# Effective hole mass, effective electron mass, mean nearest-neighbour distance and band gap of crystals of three elements

I ran rSCAN calculations in VASP for 11 crystals of three elements and collected their effective hole mass, effective electron mass, mean nearest-neighbour distance and band gap in the table below.

| crystal | structure | hole mass (mₑ) | electron mass (mₑ) | mean nearest-neighbour distance (Å) | band gap (eV) |
|---|---|---|---|---|---|
| YAlO3 | R3m | 3.5 | 0.714 | 2.003 | 3.027 |
| HfGeO4 | I-4m2 | 3.4 | 0.513 | 1.920 | 3.660 |
| KLaTe2 | R-3m | 0.5 | 0.581 | 3.330 | 1.966 |
| Al3InP4 | R3m | 0.4 | 0.339 | 2.381 | 1.476 |
| ZrGeO4 | Cmmm | 1.7 | 0.397 | 1.940 | 1.925 |
| VAlO4 | Cmmm | 1.7 | 0.944 | 1.861 | 0.447 |
| HfNiSi | half-Heusler | 0.6 | 0.642 | 2.485 | 0.810 |
| Si4GeSn | I-4m2 | 0.2 | 0.275 | 2.419 | 0.430 |
| Tl3AsO3 | R3m | 1.0 | 0.628 | 2.127 | 1.489 |
| TiRuTe | half-Heusler | 0.6 | 0.645 | 2.642 | 1.002 |
| KLaS2 | R-3m | 0.8 | 0.690 | 2.997 | 3.004 |

- The mean nearest-neighbour distance ranges from 1.861 Å for VAlO4 to 3.330 Å for KLaTe2.
- Mean nearest-neighbour distance and effective hole mass broadly move in opposite directions. Most crystals with a larger mean nearest-neighbour distance have a smaller effective hole mass.
- One exception is KLaS2: its mean nearest-neighbour distance is larger than that of Al3InP4 (2.997 Å against 2.381 Å), yet its effective hole mass is larger (0.8 mₑ against 0.4 mₑ).
- HfGeO4 and ZrGeO4 differ little in mean nearest-neighbour distance (1.920 Å versus 1.940 Å) and clearly in effective hole mass (3.4 mₑ versus 1.7 mₑ).